The table lists effective electron mass, minimum direct gap and effective hole mass for 11 crystals that contain magnesium, calculated at the LDA level with GPAW 26.7.0. The crystal structures were relaxed beforehand with PBE. Mean atomic masses are taken from the formulas, not from the calculations.

| crystal | electron mass (mₑ) | minimum direct gap (eV) | mean atomic mass (u) | hole mass (mₑ) |
|---|---|---|---|---|
| MgSc6HfO12 (C2) | 0.7 | 3.86 | 33.2 | 2.900 |
| MgZnGe2O4 (Pm) | 0.9 | 2.33 | 37.4 | 1.570 |
| MgZn2CdO4 (Amm2) | 0.2 | 0.64 | 41.4 | 0.473 |
| Mg3Se2S (P3m1) | 0.2 | 2.26 | 43.8 | 0.525 |
| Mg3HgS4 (P3m1) | 0.2 | 1.04 | 50.2 | 0.416 |
| MgSnP2 (I-42d) | 0.1 | 0.99 | 51.2 | 0.214 |
| Mg2TeS (P-4m2) | 0.2 | 1.57 | 52.1 | 0.584 |
| Mg3Te2S (I-4m2) | 0.2 | 1.84 | 60.0 | 0.441 |
| SrMgBr4 (R-3m) | 0.3 | 2.80 | 71.9 | 1.172 |
| MgTe (P6_3mc) | 0.2 | 2.13 | 76.0 | 0.428 |
| MgPbTeSe (P3m1) | 0.4 | 1.76 | 109.5 | 0.496 |

Among these crystals, the largest effective hole mass belongs to MgSc6HfO12 and the smallest effective hole mass to MgSnP2. Crystals with a larger effective electron mass mostly have a larger effective hole mass as well, though not without exception. The tendency does not hold for MgPbTeSe and Mg2TeS. With a larger effective electron mass (0.4 mₑ against 0.2 mₑ), MgPbTeSe still has a smaller effective hole mass (0.496 mₑ against 0.584 mₑ). Averaged over the 3 crystals that contain oxygen, the effective hole mass is 1.648 mₑ, compared with 0.534 mₑ for the rest.